## Crystals of space group P4/m: formation energy, mean nearest-neighbour distance and density

Below are the calculated formation energy, mean nearest-neighbour distance and density of 8 crystals of space group P4/m. All values were obtained with PBEsol in VASP.

| crystal | formation energy (eV/atom) | mean nearest-neighbour distance (Å) | density (g/cm³) |
|---|---|---|---|
| MnCr4FeB4 | -0.485 | 2.021 | 7.0 |
| HfTi5Ge4 | -0.720 | 2.589 | 7.3 |
| Ni4CuSn5 | 0.015 | 2.692 | 9.1 |
| SrTiB4C4 | -0.152 | 1.738 | 3.9 |
| SrHfB4C4 | -0.253 | 1.745 | 6.0 |
| Li5LaSi4 | -0.165 | 2.595 | 2.8 |
| Li2BiAsO6 | -1.227 | 1.978 | 5.9 |
| SrZrB4C4 | -0.297 | 1.751 | 4.5 |

At 0.015 eV/atom, the formation energy of Ni4CuSn5 is the highest in the set. That of Li2BiAsO6, -1.227 eV/atom, is the lowest. The density varies without clear dependence on the formation energy in this table. Moving down the group in the series SrTiB4C4 -0.152 eV/atom, SrZrB4C4 -0.297 eV/atom, SrHfB4C4 -0.253 eV/atom, the formation energy changes direction along the way.